### Calculated minimum direct gaps for crystals of space group P-3m1

For 11 crystals of space group P-3m1, the minimum direct gaps were calculated with WC in FLEUR and are given in the table. All structures had been relaxed with PBEsol before the values were calculated. Values of the mean atomic mass derive from the formula rather than from the calculations.

```
crystal,minimum direct gap (eV),mean atomic mass (u)
ScGaCu2O4,1.53,38
Li2AuCl3,1.84,53
In2O3,0.71,56
Ga2InBiO6,1.67,56
SrZn2P2,0.87,56
Mg3Te2S,1.19,60
CaBe2Sb2,1.02,60
SrZn2As2,0.30,74
CaMg2Bi2,0.52,101
BaPb2S3,1.09,108
CsAu3Se2,1.84,147
```

No systematic connection between the minimum direct gap and the mean atomic mass can be made out from the values listed.